The volume per atom and density of crystals of space group Pmm2 that contain rhodium

The table lists the calculated volume per atom and density of 14 crystals of space group Pmm2 that contain rhodium, obtained at the PET-OMat-S level with UPET. Unlike the other columns, the mean atomic mass required no calculation beyond the formula.

```
crystal      volume per atom (Å³)  density (g/cm³)  mean atomic mass (u)
RhIr                        14.25             17.2                147.56
Cu2AgRh                     14.11              9.9                 84.47
Al4NiCuRhRu                 13.11              6.9                 54.27
Co2RhIr                     12.58             13.6                103.25
CoNiCuRh                    12.12              9.7                 71.02
CoRh2Ir                     13.58             14.0                114.24
Al4NiRhRu2                  13.19              7.4                 58.96
Nb5VCoRh                    16.32              8.6                 84.66
Ti2TaPt3Rh6                 14.74             13.9                123.28
Al4Co2RhRu                  12.61              7.1                 53.72
CoRhRu2                     13.13             11.5                 91.00
NiCu2Rh                     12.25              9.8                 72.17
Al4NiCu2Rh                  13.04              6.3                 49.58
AlCuRh2                     13.54              9.1                 74.09
```

Where the density was higher, the mean atomic mass was usually higher too. The tendency did not hold for NiCu2Rh and Nb5VCoRh. Although NiCu2Rh had the higher density, 9.8 g/cm³ against 8.6 g/cm³, its mean atomic mass was lower (72.17 u against 84.66 u). Nb5VCoRh was less dense than NiCu2Rh even though its atoms were heavier. The reason was space: each atom took up 16.32 Å³, against 12.25 Å³ in NiCu2Rh. Since density is the mean atomic mass divided by the volume per atom, the extra room more than offset the extra mass. The 3 crystals that contain iridium had a mean density of 14.9 g/cm³, the rest one of 9.1 g/cm³. No crystal in the table exceeded the density of RhIr, which came to 17.2 g/cm³, and none fell below the 6.3 g/cm³ of Al4NiCu2Rh.